This table holds the calculated outward shift of the neighbours and maximum gap near the Fermi level of 8 point defects in crystals that contain tellurium. The calculations were done in the unnamed code at the PBEsol level.

| crystal | crystal structure | defect | mean outward shift of neighbours (Å) | max. gap near the Fermi level (eV) |
|---|---|---|---|---|
| GeSn4Te5 | R-3m | Sn vacancy (site 2 of 2), cell of 29 atoms | −0.02 | 0.21 |
| ZnHg2Te3 | C2 | Hg vacancy, −2% biaxial strain in the (100) plane, cell of 23 atoms | −0.20 | 0.31 |
| Ge3SnTe2Se2 | P1 | Ge vacancy (site 3 of 3), cell of 31 atoms | 0.04 | 0.34 |
| GeBi2Te4 | – | Bi-on-Ge antisite, sheet, cell of 28 atoms | 0.25 | 0.45 |
| LiIn2CuTe4 | I-4 | Li vacancy, +2% biaxial strain in the (001) plane, cell of 31 atoms | −0.20 | 0.54 |
| RbTlTe | Pnma | Tl-on-Rb antisite, cell of 24 atoms | −0.06 | 1.13 |
| ZnBe2Cd3Te6 | P1 | Te vacancy (site 4 of 6), cell of 35 atoms | −0.02 | 1.53 |
| BeTe | wurtzite | Be vacancy, cell of 47 atoms | −0.08 | 1.97 |

The outward shift of the neighbours does not follow the maximum gap near the Fermi level in any clear way in this set.